# Table of maximum atomic spin moment and gap between filled and empty levels for point defects in crystals that contain fluorine

We look at 11 point defects in crystals that contain fluorine. The table gives their maximum atomic spin moment and gap between filled and empty levels. The values were calculated in GPAW 26.7.0 with HSE06@PBE. Before these calculations, the structures had been relaxed with PBEsol.

| crystal | crystal structure | defect | max. spin moment of an atom (μB) | gap between filled and empty levels (eV) |
|---|---|---|---|---|
| PbClF | Pmmn | F interstitial, −2% biaxial strain in the (100) plane, cell of 25 atoms | 0.260 | 0.76 |
| SrF2 | fluorite | In-doped, cell of 24 atoms | 0.343 | 1.19 |
| PbF2 | Pnma | Ga-doped, cell of 24 atoms | 0.333 | 1.57 |
| TlPF6 | R-3m | Cd-doped, −1% biaxial strain in the (0001) plane, cell of 32 atoms | 0.334 | 1.64 |
| K2PtF6 | P-3m1 | 8.33% O | 0.386 | 2.29 |
| BeF2 | P6_222 | Sb-doped, cell of 27 atoms | 0.351 | 2.31 |
| CsBe2BO3F2 | R32 | Cs interstitial, cell of 37 atoms | 0.109 | 2.46 |
| MoF3 | R-3c | W-doped, cell of 32 atoms | 2.347 | 2.88 |
| MgCdF4 | Cmmm | 25% O, +1.5% biaxial strain in the (010) plane | 0.521 | 3.21 |
| LiNbF6 | R-3 | Ru-doped, cell of 32 atoms | 2.106 | 3.81 |
| MgF2 | P4_2/mnm | O-doped, −1% biaxial strain in the (001) plane, cell of 24 atoms | 0.510 | 4.31 |

The maximum atomic spin moment ranges from 0.109 μB for the Cs interstitial in CsBe2BO3F2 to 2.347 μB for W-doped MoF3. The gap between filled and empty levels and the maximum atomic spin moment mostly rise together. A crystal with a larger gap between filled and empty levels usually has a larger maximum atomic spin moment. The trend fails for the Cs interstitial in CsBe2BO3F2 and In-doped SrF2. Their gap between filled and empty levels values are 2.46 eV and 1.19 eV. Their maximum atomic spin moment values are 0.109 μB and 0.343 μB. The maximum atomic spin moment of the Cs interstitial in CsBe2BO3F2 is smaller, although its gap between filled and empty levels is larger.